**Table of band gap, formation energy and density for crystals of space group Fddd**

For 15 crystals of space group Fddd, the band gap, formation energy and density were calculated with PBE in VASP. The results follow.

| crystal | band gap (eV) | formation energy (eV/atom) | density (g/cm³) |
|---|---|---|---|
| Na2TeO4 | 2.280 | -1.37 | 3.5 |
| K2NbAgS4 | 2.157 | -1.02 | 2.9 |
| K2AgSbS4 | 1.510 | -0.60 | 3.0 |
| K2Au2GeSe4 | 1.261 | -0.64 | 5.3 |
| K2Ag2GeSe4 | 1.095 | -0.64 | 4.3 |
| Rb2Pd3Se4 | 0.909 | -0.73 | 5.2 |
| Rb2Pd3Te4 | 0.513 | -0.65 | 5.6 |
| K2Pd3Te4 | 0.351 | -0.63 | 5.3 |
| BaC8 | 0.000 | -0.20 | 3.5 |
| NbSi2 | 0.000 | -0.53 | 5.6 |
| HfSi2 | 0.000 | -0.51 | 8.0 |
| TiGe2 | 0.000 | -0.42 | 6.6 |
| NaC8 | 0.000 | -0.10 | 2.0 |
| RbRu2Ge2 | 0.000 | -0.03 | 6.4 |
| TiSi2 | 0.000 | -0.56 | 4.1 |

The highest formation energy in the table belongs to RbRu2Ge2 (-0.03 eV/atom), the lowest to Na2TeO4 (-1.37 eV/atom). A higher formation energy generally goes with a smaller band gap. The trend does not hold for K2AgSbS4 against Rb2Pd3Te4. Although K2AgSbS4 has a higher formation energy, -0.60 eV/atom compared with -0.65 eV/atom, its band gap of 1.510 eV is larger than the 0.513 eV of Rb2Pd3Te4. K2Au2GeSe4 and Rb2Pd3Se4 form a further exception. Although K2Au2GeSe4 has a higher formation energy (-0.64 eV/atom, compared with -0.73 eV/atom for Rb2Pd3Se4), its band gap is larger: 1.261 eV, compared with 0.909 eV. Dividing the table by whether the crystals contain tellurium gives 3 crystals with a mean formation energy of -0.88 eV/atom and a remainder with a mean of -0.50 eV/atom. With PBE, calculated band gaps tend to fall below the measured values.